## Results for films with (11-20) faces: band gap and surface energy

Below are band gap and surface energy for 8 films with (11-20) faces. These are calculated values, obtained with PBE in VASP 6.6.1.

<table>
<tr><th>crystal</th><th>crystal structure</th><th>film</th><th>band gap (eV)</th><th>surface energy (J/m²)</th></tr>
<tr><td>HgSnCO(11-20)</td><td>R3m</td><td>14.5 Å</td><td>0.225</td><td>0.974</td></tr>
<tr><td>Sb(11-20)</td><td>R-3m</td><td>8.7 Å</td><td>0.000</td><td>0.320</td></tr>
<tr><td>Zn3GeO4(11-20)</td><td>R3m</td><td>6.8 Å</td><td>0.791</td><td>0.457</td></tr>
<tr><td>BaHfO2(11-20)</td><td>R3m</td><td>3.7 Å</td><td>0.000</td><td>0.118</td></tr>
<tr><td>SiC3(11-20)</td><td>R3m</td><td>4.3 Å</td><td>0.506</td><td>1.622</td></tr>
<tr><td>Pb4TeSeS2(11-20)</td><td>R3m</td><td>6.6 Å</td><td>0.728</td><td>0.383</td></tr>
<tr><td>NiPdBiSb(11-20)</td><td>P3m1</td><td>4.1 Å</td><td>0.000</td><td>0.524</td></tr>
<tr><td>BeTe(11-20)</td><td>wurtzite</td><td>4.0 Å</td><td>2.886</td><td>0.294</td></tr>
</table>

No clear link between the band gap and the surface energy is seen here.